### Point defects in crystals that contain tin compared by change in volume per atom and distance to the site's neighbours

Here 18 point defects in crystals that contain tin appear with their change in volume per atom and distance to the site's neighbours, each computed with PBEsol using VASP.

```
crystal      crystal structure                                                             defect  change in volume (%)  mean distance to neighbours (Å)
Si7Sn                    P-43m                                         In-doped, cell of 32 atoms                   1.7                            2.555
Ba2TiSnO6                 Amm2                                         Zr-doped, cell of 40 atoms                   1.3                            2.079
HfZn2SnO6                   R3                                                           12.5% Au                   1.4                            2.200
ZnCu2SnSe3S                 Cm                                         As-doped, cell of 32 atoms                  -0.1                            2.424
GeSn4C3                  P-43m                                          N-doped, cell of 32 atoms                  -4.1                            2.224
Sn2SeS                    R-3m                                                           14.3% Cl                   2.1                            3.068
SiGe5Sn2                  P3m1                                                             25% In                  -0.2                            2.598
AuSnBi                    P3m1                                         Sb-doped, cell of 27 atoms                  -0.1                            2.728
NaSnN                   P6_3mc                                                             25% Sb                   0.2                            2.243
Cd6SnSb                 P4/mmm                                                           8.33% Pb                   2.5                            3.232
Ag3Au3Sn2                P-6m2                                         In-doped, cell of 24 atoms                  -0.4                            2.944
PbSnS2                    R-3m                                         Se-doped, cell of 28 atoms                   0.9                            2.973
Sn3Te2Se                 P-3m1                                         Cl-doped, cell of 24 atoms                   1.2                            3.062
Mg2SiSnN4                   C2                                         Ge-doped, cell of 32 atoms                   1.3                            1.873
Hf2SiSnO8                I-4m2                                          Y-doped, cell of 24 atoms                   3.4                            2.149
Sn4PbTe5                I4/mmm                                                             25% Sb                  -0.6                            3.141
Cs2SnCl6                 Fm-3m                                                             25% Ba                  -4.0                            3.502
Si2GeSn                  P-4m2  Ga-doped, +2% biaxial strain in the (001) plane, cell of 32 atoms                  -0.9                            2.419
```

Sorting by the distance to the site's neighbours leaves the change in volume per atom without any clear pattern.